The table lists the defect formation energy and maximum shift of a host atom of 15 nitrogen interstitials, calculated with PET-OMat-S in UPET.

```json
[
  {"crystal": "Zr3Ti2N5", "crystal structure": "R-3m", "defect": "N interstitial, cell of 41 atoms", "defect formation energy (eV)": 3.39, "max. shift of a host atom (Å)": 0.658},
  {"crystal": "InN", "crystal structure": "wurtzite", "defect": "N interstitial, cell of 37 atoms", "defect formation energy (eV)": 3.12, "max. shift of a host atom (Å)": 0.618},
  {"crystal": "ZrTiN2", "crystal structure": "P-6m2", "defect": "N interstitial, cell of 37 atoms", "defect formation energy (eV)": 2.84, "max. shift of a host atom (Å)": 0.651},
  {"crystal": "InTlN2", "crystal structure": "P3m1", "defect": "N interstitial, cell of 33 atoms", "defect formation energy (eV)": 2.70, "max. shift of a host atom (Å)": 0.526},
  {"crystal": "ScInN2", "crystal structure": "Cm", "defect": "N interstitial, cell of 37 atoms", "defect formation energy (eV)": 2.58, "max. shift of a host atom (Å)": 0.462},
  {"crystal": "Ag5Pb2O6", "crystal structure": "P-31m", "defect": "N interstitial, cell of 27 atoms", "defect formation energy (eV)": 2.54, "max. shift of a host atom (Å)": 1.292},
  {"crystal": "LaIn2N3", "crystal structure": "P-3m1", "defect": "N interstitial, cell of 25 atoms", "defect formation energy (eV)": 2.21, "max. shift of a host atom (Å)": 0.385},
  {"crystal": "AuPt", "crystal structure": "R-3m", "defect": "N interstitial, cell of 33 atoms", "defect formation energy (eV)": 2.09, "max. shift of a host atom (Å)": 0.231},
  {"crystal": "Zn3Ni2Si", "crystal structure": "Fd-3m", "defect": "N interstitial, cell of 25 atoms", "defect formation energy (eV)": 2.00, "max. shift of a host atom (Å)": 0.275},
  {"crystal": "Pt", "crystal structure": "fcc", "defect": "N interstitial, cell of 28 atoms", "defect formation energy (eV)": 1.92, "max. shift of a host atom (Å)": 0.183},
  {"crystal": "YAl2In2N5", "crystal structure": "R3m", "defect": "N interstitial, cell of 41 atoms", "defect formation energy (eV)": 1.35, "max. shift of a host atom (Å)": 0.691},
  {"crystal": "YNiBi", "crystal structure": "half-Heusler", "defect": "N interstitial, cell of 25 atoms", "defect formation energy (eV)": 1.04, "max. shift of a host atom (Å)": 0.350},
  {"crystal": "Ni", "crystal structure": "fcc", "defect": "N interstitial, cell of 28 atoms", "defect formation energy (eV)": 0.62, "max. shift of a host atom (Å)": 0.076},
  {"crystal": "CaRh2", "crystal structure": "cubic Laves", "defect": "N interstitial, cell of 25 atoms", "defect formation energy (eV)": 0.22, "max. shift of a host atom (Å)": 0.358},
  {"crystal": "Ti2AlCu", "crystal structure": "P4/mmm", "defect": "N interstitial, cell of 33 atoms", "defect formation energy (eV)": -2.43, "max. shift of a host atom (Å)": 0.121}
]
```

The defect formation energy ranged from −2.43 eV for the N interstitial in Ti2AlCu to 3.39 eV for the N interstitial in Zr3Ti2N5. A higher defect formation energy was, as a rule, accompanied by a larger maximum shift of a host atom. Against this tendency, the defect formation energy of the N interstitial in ScInN2 (2.58 eV) exceeded that of the N interstitial in YAl2In2N5 (1.35 eV), while the maximum shift of a host atom of the N interstitial in ScInN2, at 0.462 Å, was smaller than that of the N interstitial in YAl2In2N5, at 0.691 Å. Only neutral defects were considered, with energies referenced to atoms exchanged with the pure elements.